**Minimum direct gap, mean nearest-neighbour distance and formation energy of crystals of four elements**

The values in this table were calculated, not taken from elsewhere: minimum direct gap, mean nearest-neighbour distance and formation energy for 9 crystals of four elements, from PBE+rVV10L runs in VASP.

| crystal | minimum direct gap (eV) | mean nearest-neighbour distance (Å) | formation energy (eV/atom) |
|---|---|---|---|
| ScAlGa2N4 (P-42m) | 2.7 | 1.953 | -0.987 |
| Sr2ZrTiO6 (P4mm) | 2.3 | 2.121 | -3.271 |
| Sr2HfTiO6 (P4mm) | 2.1 | 2.145 | -3.324 |
| YScInN3 (P3m1) | 2.0 | 2.325 | -1.174 |
| Sr2TiPbO6 (P4mm) | 1.3 | 2.114 | -2.446 |
| YGaInN3 (P3m1) | 1.2 | 2.288 | -0.504 |
| WMoTe2Se2 (P3m1) | 1.1 | 2.611 | -0.361 |
| Pb6Te3SeS2 (P31m) | 1.0 | 2.948 | -0.315 |
| Zn6Te3SeS2 (P31m) | 0.3 | 2.449 | -0.538 |

The minimum direct gap and the mean nearest-neighbour distance tended to move in opposite directions: where the minimum direct gap was larger, the mean nearest-neighbour distance was mostly smaller. This did not hold for Sr2HfTiO6 compared with Sr2TiPbO6. With a larger minimum direct gap of 2.1 eV against 1.3 eV, Sr2HfTiO6 still had a larger mean nearest-neighbour distance, 2.145 Å against 2.114 Å. The mean nearest-neighbour distance ranged from 1.953 Å for ScAlGa2N4 up to 2.948 Å for Pb6Te3SeS2.